Listed below are 19 point defects in crystals that contain barium with their density of states near the Fermi level and substitution energy, all calculated with PBE in GPAW 26.7.0.

| crystal | crystal structure | defect | DOS within 0.4 eV of the Fermi level (states/eV per atom) | substitution energy (eV) |
|---|---|---|---|---|
| Ba5Si3 | P4/ncc | La-doped, cell of 32 atoms | 0.635 | -0.06 |
| BaCuRuAs2 | I-4m2 | Ca-doped, cell of 25 atoms | 0.759 | 0.59 |
| BaNaP6 | Cm | Ta-doped, cell of 32 atoms | 0.287 | 1.36 |
| BaHfAl4 | F-43m | Ta-doped, cell of 24 atoms | 0.589 | 1.36 |
| BaAl9Fe2 | P6/mmm | Ga-doped, cell of 24 atoms | 0.304 | 1.77 |
| Ba2TaSnO6 | P4/mmm | Nb-doped, cell of 40 atoms | 0.119 | 0.21 |
| BaCaAl8 | Cmmm | K-doped, cell of 40 atoms | 0.285 | 1.32 |
| BaRu2As2 | I4/mmm | P-doped, cell of 25 atoms | 0.411 | -0.68 |
| BaAl2P2 | P6_3/mmc | Ge-doped, cell of 30 atoms | 0.157 | 1.53 |
| BaCaSi4 | P2/m | Y-doped, cell of 24 atoms | 0.273 | 0.09 |
| BaAlGe | P-6m2 | Sn-doped, +2.25% biaxial strain in the (0001) plane, cell of 24 atoms | 0.532 | -0.04 |
| Cs2BaHfS4 | P-3m1 | Sc-doped, cell of 32 atoms | 0.639 | -2.07 |
| BaPtSi | P2_13 | Fe-doped, cell of 24 atoms | 0.389 | 2.73 |
| Ba2ZrNbO6 | P4/mmm | F-doped, cell of 40 atoms | 0.236 | 0.64 |
| BaGa2H2 | P-3m1 | F-doped, cell of 30 atoms | 0.082 | -3.92 |
| Ba3N | P6_3/mcm | Hf-doped, cell of 24 atoms | 0.979 | -0.05 |
| Ba2TiNbO6 | P4/mmm | Sr-doped, cell of 30 atoms | 0.212 | -0.13 |
| BaSi2 | CdI2 type | La-doped, cell of 27 atoms | 0.354 | -0.46 |
| BaAl5O9 | P6_3/mmc | C-doped, cell of 30 atoms | 0.383 | 7.67 |

- Hf-doped Ba3N has the highest density of states near the Fermi level in the table, at 0.979 states/eV per atom, and F-doped BaGa2H2 the lowest, at 0.082 states/eV per atom.
- Between density of states near the Fermi level and substitution energy, the table shows no evident link.
- Close in density of states near the Fermi level, at 0.389 states/eV per atom and 0.383 states/eV per atom, the crystals Fe-doped BaPtSi and C-doped BaAl5O9 still differ markedly in substitution energy, with 2.73 eV and 7.67 eV.
- Splitting the table, the 4 crystals that contain oxygen average 0.237 states/eV per atom in density of states near the Fermi level, while the others average 0.445 states/eV per atom.